Point defects in crystals that contain molybdenum and their calculated defect formation energy and density of states near the Fermi level

For 8 point defects in crystals that contain molybdenum the table gives defect formation energy and density of states near the Fermi level. The numbers were calculated with r2SCAN, run in VASP 6.6.1.

| crystal | crystal structure | defect | defect formation energy (eV) | DOS within 0.4 eV of the Fermi level (states/eV per atom) |
|---|---|---|---|---|
| TaMoN2 | P-6 | Mo vacancy (site 2 of 3), cell of 35 atoms | -1.1 | 0.3 |
| Ti2MoSi2 | P4/mbm | Ti-on-Mo antisite, cell of 40 atoms | -0.4 | 0.4 |
| TaMoC2 | P-6m2 | H interstitial, cell of 37 atoms | -0.3 | 0.5 |
| MoB2 | P6_3/mmc | B vacancy (site 2 of 3), cell of 47 atoms | 0.3 | 0.3 |
| WMo3Si4Ge4 | P4mm | W-on-Mo antisite (next to 5 Ge and 5 Si), cell of 24 atoms | 0.6 | 0.1 |
| RuMo2N3 | Cmc2_1 | N vacancy (next to 5 Mo and 1 Ru), cell of 35 atoms | 1.6 | 0.5 |
| WMo | C2/m | W vacancy (next to 2 Mo and 6 W), cell of 23 atoms | 3.5 | 0.5 |
| W3MoSi7Ge | Pmm2 | Ge-on-W antisite (next to 1 Ge and 9 Si), cell of 24 atoms | 5.8 | 0.3 |

In this table, defect formation energy and density of states near the Fermi level show no clear relation. For the 3 crystals that contain tungsten, the mean defect formation energy comes to 3.3 eV. The others average 0.0 eV.